Computed volume per atom and net spin moment per atom for crystals of space group Fm-3m

The table below lists the volume per atom and net spin moment per atom of 17 crystals of space group Fm-3m. I calculated all values with PBE in VASP.

| crystal | volume per atom (Å³) | net moment per atom (μB) |
|---|---|---|
| La6Mg15Mn8C | 23.07 | 0.0 |
| Ni7RhRu8As8 | 15.18 | 0.1 |
| K2NiAgF6 | 15.13 | 0.1 |
| Hf6Ni16GeSn6 | 15.03 | 0.0 |
| Ba2ZnReO6 | 13.71 | 0.1 |
| ZnFe6HgC2 | 11.25 | 0.8 |
| Mn6AlGaC2 | 11.01 | 0.8 |
| K2Fe21C6 | 10.68 | 1.5 |
| Ca2Ni21B6 | 10.39 | 0.0 |
| Fe21Pt2C6 | 10.11 | 1.5 |
| Co21Pt2B6 | 9.99 | 0.9 |
| Al3Ni20B6 | 9.88 | 0.0 |
| Ti2Ni21C6 | 9.64 | 0.0 |
| Zn3Co20C6 | 9.59 | 0.6 |
| V2Ni21C6 | 9.54 | 0.0 |
| MgCo22C6 | 9.52 | 0.9 |
| Ga2Co21C6 | 9.51 | 0.6 |

The net spin moment per atom and the volume per atom do not appear to be related in any clear way here. In this table La6Mg15Mn8C has the largest volume per atom, 23.07 Å³, and Ga2Co21C6 the smallest, 9.51 Å³.